# Ionisation energy, electron affinity and mean nearest-neighbour distance across films with (110) faces that contain nitrogen

All values in the following table come from PBEsol calculations in Quantum ESPRESSO and give the ionisation energy, electron affinity and mean nearest-neighbour distance of 9 films with (110) faces that contain nitrogen.

| crystal | crystal structure | film | ionisation energy (eV) | electron affinity (eV) | mean nearest-neighbour distance (Å) |
|---|---|---|---|---|---|
| YN(110) | rock salt | 10.3 Å | 2.88 | 2.42 | 2.267 |
| Sc2Al5N7(110) | – | 11 Å, Sc at the surface | 3.48 | 1.87 | 1.904 |
| Sc4GaN5(110) | C2/m | 5.9 Å | 3.50 | 2.41 | 1.995 |
| Y2ScInN4(110) | P4mm | 9.5 Å | 3.53 | 2.45 | 2.259 |
| YSc4N5(110) | I4/m | 20.4 Å | 3.91 | 3.79 | 2.164 |
| AlN(110) | rock salt | 8.6 Å | 4.58 | 3.57 | 1.945 |
| MgSiN2(110) | I-42d | 11.4 Å | 5.37 | 2.66 | 1.805 |
| TaNO(110) | P2_1/c | 3.5 Å | 5.74 | 4.04 | 1.920 |
| Al5B2N7(110) | – | 11 Å, B at the surface | 6.49 | 5.28 | 1.741 |

The mean nearest-neighbour distance and the ionisation energy broadly move in opposite directions here, with a larger mean nearest-neighbour distance typically paired with a lower ionisation energy. YSc4N5(110) and Sc2Al5N7(110) break the pattern: YSc4N5(110) has the larger mean nearest-neighbour distance of the two (2.164 Å versus 1.904 Å), and still its ionisation energy (3.91 eV) is higher than that of Sc2Al5N7(110) (3.48 eV). Sc2Al5N7(110) and TaNO(110) match closely in mean nearest-neighbour distance (1.904 Å versus 1.920 Å) but are well apart in ionisation energy, where Sc2Al5N7(110) has 3.48 eV and TaNO(110) has 5.74 eV.